## Crystals of space group I4/mcm that contain nickel: lattice parameter c, minimum optical phonon frequency, maximum zone-centre phonon frequency without LO shift and formation energy

The table below lists the lattice parameter c, minimum optical phonon frequency, maximum zone-centre phonon frequency without LO shift and formation energy of 6 crystals of space group I4/mcm that contain nickel, all calculated at the PET-OMat-S level with UPET 0.3.1.

| crystal | c (Å) | min. optical phonon at Γ (cm⁻¹) | max. phonon at Γ, no LO shift (cm⁻¹) | formation energy (eV/atom) |
|---|---|---|---|---|
| Co2Ni | 4.5317 | 54.37 | 407.06 | 0.23 |
| Mg2Ni | 5.2842 | 57.10 | 280.90 | -0.16 |
| In2Ni | 5.5655 | 64.13 | 193.01 | -0.12 |
| Hf2Ni | 5.1304 | 69.68 | 224.34 | -0.33 |
| Zr2Ni | 5.2333 | 103.27 | 205.87 | -0.33 |
| Ti2Ni | 4.8435 | 119.37 | 305.80 | -0.28 |

Of the crystals in the table, Co2Ni has the highest maximum zone-centre phonon frequency without LO shift, at 407.06 cm⁻¹, and In2Ni the lowest, at 193.01 cm⁻¹. A larger lattice parameter c tends to go with a lower maximum zone-centre phonon frequency without LO shift in this table. The tendency does not hold for Mg2Ni and Hf2Ni. Although the lattice parameter c of Mg2Ni is larger (5.2842 Å as against 5.1304 Å), its maximum zone-centre phonon frequency without LO shift of 280.90 cm⁻¹ is higher than the 224.34 cm⁻¹ of Hf2Ni. No monotonic trend in maximum zone-centre phonon frequency without LO shift is seen in the series Ti2Ni 305.80 cm⁻¹, Zr2Ni 205.87 cm⁻¹, Hf2Ni 224.34 cm⁻¹, although only one element changes, moving down its group.